### Crystals of two elements: calculated densities of states near the Fermi level

The densities of states near the Fermi level of 10 crystals of two elements were calculated with PBE+D3 in VASP 6.6.1, and the results are collected in the following table. Before these calculations, the structures were relaxed with PBEsol, a different method. The mean atomic mass is fixed by the formula, so it is not among the calculated results.

| crystal | structure | mean atomic mass (u) | DOS within 0.2 eV of the Fermi level (states/eV per atom) |
|---|---|---|---|
| AgAu4 | C2/m | 179.15 | 0.27 |
| SnBi | Cmce | 163.84 | 0.53 |
| Ge3Pb | P3m1 | 106.27 | 0.15 |
| GeSn | P3m1 | 95.67 | 0.14 |
| GeSn | NiAs type | 95.67 | 0.50 |
| ZnCu | R-3m | 64.46 | 0.27 |
| ZnAl2 | Immm | 39.78 | 0.37 |
| ZnAl2 | CdI2 type | 39.78 | 0.34 |
| MgAl5 | C2/m | 26.54 | 0.37 |
| LiC6 | P6/mmm | 11.29 | 0.16 |

If we compare the mean atomic mass with the density of states near the Fermi level, no clear pattern emerges from these crystals. The density of states near the Fermi level is highest for SnBi, at 0.53 states/eV per atom, and lowest for GeSn (P3m1), at 0.14 states/eV per atom.